Calculations with PBEsol in VASP 6.6.1 supplied the band gaps shown here for 9 crystals of space group P6_3/mmc. Only the formula is needed for the mean atomic mass, so it is not a result of the calculations.

```
crystal,mean atomic mass (u),band gap (eV)
KF,29.0,5.4
KCl,37.3,4.8
KBr,59.5,4.2
KI,83.0,3.8
BAs,42.9,0.7
Ga,69.7,0.0
V,50.9,0.0
Zr,91.2,0.0
Nb,92.9,0.0
```

In general, a higher mean atomic mass goes with a smaller band gap in this table. For KI (mean atomic mass 83.0 u, band gap 3.8 eV) and V (mean atomic mass 50.9 u, band gap 0.0 eV), the tendency fails: the higher mean atomic mass belongs to KI, yet its band gap is larger. Averaged over the 4 crystals that contain potassium, the band gap is 4.5 eV. For the rest, it is 0.1 eV. Along the series KF 5.4 eV, KCl 4.8 eV, KBr 4.2 eV, KI 3.8 eV, only one element changes, moving down its group, and the band gap falls at each step. Usually, PBEsol gives band gaps smaller than those measured.